Films that contain molybdenum compared by density of states near the Fermi level and work function

Calculations with PBEsol in SIESTA supplied the density of states near the Fermi level and work function shown for the 13 films that contain molybdenum in this table.

| crystal | crystal structure | film | DOS within 0.2 eV of the Fermi level (states/eV per atom) | work function (eV) |
|---|---|---|---|---|
| WMoSi2As2(100) | – | 8 Å, As at the surface | 0.696 | 4.7 |
| CoW3Mo(100) | – | 13 Å, Co at the surface | 0.789 | 4.5 |
| WMoSi4(100) | C2/m | 11.7 Å | 0.405 | 4.4 |
| Ta10CoNiMo8(110) | – | 9 Å, Ni at the surface | 0.811 | 4.4 |
| MoSi2(001) | I4/mmm | 7.8 Å | 0.471 | 4.4 |
| W2MoN3(11-20) | P-6m2 | 4.3 Å | 0.624 | 4.2 |
| MoC(11-20) | WC type | 5.8 Å | 0.549 | 4.0 |
| MoO2(001) | P4_2/mnm | 6.7 Å | 0.240 | 3.8 |
| Ti2MoSi6(001) | C222 | 13.0 Å | 0.601 | 3.6 |
| Ti2Mo2CN(100) | Imm2 | 8.4 Å | 0.848 | 3.5 |
| NbMo(100) | P2/m | 9.3 Å | 0.675 | 3.4 |
| TiAlMoC(11-20) | P-3m1 | 7.6 Å | 0.664 | 3.4 |
| KAgMo2C2(11-20) | P-6m2 | 7.8 Å | 0.480 | 2.6 |

At 0.848 states/eV per atom, the density of states near the Fermi level of Ti2Mo2CN(100) is the highest listed, whereas that of MoO2(001), at 0.240 states/eV per atom, is the lowest. Within this table there is no discernible connection between the density of states near the Fermi level and the work function.